For this exercise I calculated the density and mean nearest-neighbour distance of 12 crystals of space group Cm with PBEsol, running SIESTA 5.4.2, and collected the results in the table below. The mean atomic mass column is taken from the formula, not from the calculations.

```
crystal     density (g/cm³)  mean nearest-neighbour distance (Å)  mean atomic mass (u)
NiCuRu2              10.990                                2.512                    81
InCuSn                7.756                                2.726                    99
HfTi2WO8              6.362                                1.901                    49
Ge3Sn5C2              5.968                                2.333                    84
Al3CuAg               5.548                                2.643                    50
Ga3InAsPN2            5.532                                2.110                    57
ScInO3                5.498                                2.067                    42
HfTiV2Si8             5.495                                2.475                    46
Si3Ge7C2              4.668                                2.200                    51
Si3GeSnC3             4.629                                2.005                    39
Mg5HgTe5S             4.292                                2.697                    83
Al4Sb2AsP             3.736                                2.478                    57
```

As a rule, where the mean atomic mass is higher, the mean nearest-neighbour distance is larger too. There are exceptions, such as Ge3Sn5C2 and Al3CuAg: Ge3Sn5C2 has the higher mean atomic mass (84 u against 50 u), yet its mean nearest-neighbour distance is smaller (2.333 Å against 2.643 Å).

Another pair that breaks the pattern is Ga3InAsPN2 and HfTiV2Si8. Of the two, Ga3InAsPN2 has the higher mean atomic mass (57 u against 46 u), but its mean nearest-neighbour distance of 2.110 Å is smaller than the 2.475 Å found for HfTiV2Si8. The largest mean nearest-neighbour distance in the table belongs to InCuSn (2.726 Å), the smallest to HfTi2WO8 (1.901 Å).

Calculations of this kind do not tell us whether all of these crystals can be made, and some of them exist only on paper.